For 10 crystals that contain titanium, the following table gives the mean nearest-neighbour distance and effective hole mass as calculated with AM05 in SIESTA.

```
crystal,structure,mean nearest-neighbour distance (Å),hole mass (mₑ)
PbTiO3,P4mm,2.0215,0.5
TiNiGe,half-Heusler,2.4181,0.9
TiTlAsSe5,P-1,2.5021,0.9
TiTlPSe5,C2/m,2.4109,1.0
Ba2ZrTiO6,Fm-3m,2.1738,1.1
BaTiO3,Amm2,2.0674,1.2
KLaZrTiO6,I-4,2.1006,1.2
Ti2SN2,Cmc2_1,1.9728,1.4
Li2TiMoO6,R3,1.8840,2.0
HfTi3O8,Immm,1.9571,2.3
```

TiTlAsSe5 has the largest mean nearest-neighbour distance in the table, 2.5021 Å, and Li2TiMoO6 has the smallest, 1.8840 Å. Crystals with a larger effective hole mass tend to have a smaller mean nearest-neighbour distance, though the relation is not strict. An exception is TiTlPSe5: its effective hole mass of 1.0 mₑ is larger than that of PbTiO3 (0.5 mₑ), while its mean nearest-neighbour distance of 2.4109 Å is larger than that of PbTiO3 (2.0215 Å).